The volume per atom and formation energy in this table were calculated for 13 crystals of space group Pm-3m that contain oxygen with MACE-MPA-0. The calculations were run in MACE.

| crystal | volume per atom (Å³) | formation energy (eV/atom) |
|---|---|---|
| Li8Te3O | 19.08 | -1.1028 |
| Sr3GaO | 27.06 | -1.2753 |
| Ca3GaO | 22.24 | -1.4420 |
| Sr7CaTi8O24 | 12.20 | -3.2874 |
| Ba3GaO | 32.73 | -1.1683 |
| Ca3MgO4 | 13.18 | -2.9355 |
| Mg3SnO | 16.34 | -1.1296 |
| Li3BrO | 12.81 | -1.7820 |
| Sc3AlO | 16.99 | -1.5228 |
| Li8S3O | 13.65 | -1.3960 |
| Ba3CdO4 | 20.06 | -2.1385 |
| Sr7CaSn8O24 | 13.82 | -2.3256 |
| Ba3ZnO | 33.34 | -1.0511 |

Of all entries, Sr7CaTi8O24 has the lowest formation energy at -3.2874 eV/atom, and Ba3ZnO the highest at -1.0511 eV/atom. As a rule, though with some exceptions, the crystals with the larger volumes per atom also have the higher formation energies. Not every pair follows the pattern. For Ca3GaO and Mg3SnO, the volumes per atom are 22.24 Å³ and 16.34 Å³, so Ca3GaO has the larger volume per atom, yet the formation energies are -1.4420 eV/atom and -1.1296 eV/atom, and the formation energy of Ca3GaO is the lower one.